In what follows, 9 films that contain silicon are compared by their minimum direct gap and surface energy, all calculated with PBEsol in GPAW 26.7.0.

| crystal | crystal structure | film | minimum direct gap (eV) | surface energy (J/m²) |
|---|---|---|---|---|
| Al4SiO8(001) | C2/m | 22.1 Å | 2.6 | 1.9 |
| TiSiC2(11-20) | P6_3mc | 4.8 Å | 0.2 | 2.3 |
| SnSiO4(010) | Cmmm | 16.1 Å | 1.6 | 1.3 |
| ZnSiN2(11-20) | R-3m | 5.6 Å | 1.1 | 1.7 |
| SiO2(100) | rutile | 14.7 Å | 4.6 | 1.3 |
| NaAlSi(100) | P4/nmm | 4.1 Å | 0.4 | 0.7 |
| SiGeSn2O8(100) | Cmm2 | 9.6 Å | 1.0 | 1.2 |
| SiGeO4(001) | P-42_1m | 11.2 Å | 0.9 | 2.7 |
| Zn2SiO4(110) | I-42d | 5.0 Å | 2.8 | 0.8 |

Across these crystals, the surface energy does not follow the minimum direct gap in any evident way. At the top of the range in surface energy stands SiGeO4(001) with 2.7 J/m², while NaAlSi(100), with 0.7 J/m², sits at the bottom.